# Young's modulus and elastic constant C44 of crystals of space group P6_3/mmc

Here are the Young's modulus and elastic constant C44 for 10 crystals of space group P6_3/mmc. All values were calculated with PBEsol, using VASP.

| crystal | Young's modulus (GPa) | C44 (GPa) |
|---|---|---|
| LuAl3C3 | 340.59 | 154.76 |
| NbNi3 | 265.61 | 72.88 |
| Li3N | 118.09 | 43.80 |
| CaAgAs | 83.65 | 28.59 |
| Cs2S | 20.45 | 11.23 |
| KHgSb | 37.13 | 9.15 |
| RbTlTe2 | 14.53 | 8.99 |
| Na3Bi | 26.80 | 7.35 |
| NaAuTe | 36.27 | 6.39 |
| CsNa2 | 6.86 | 2.52 |

As a rule, a higher Young's modulus goes with a higher elastic constant C44 in this table, with some exceptions. This does not hold for NaAuTe and Cs2S. Although NaAuTe has a higher Young's modulus, 36.27 GPa against 20.45 GPa, its elastic constant C44 of 6.39 GPa is lower than the 11.23 GPa of Cs2S. LuAl3C3 has the highest Young's modulus in the table, 340.59 GPa, and CsNa2 the lowest, 6.86 GPa.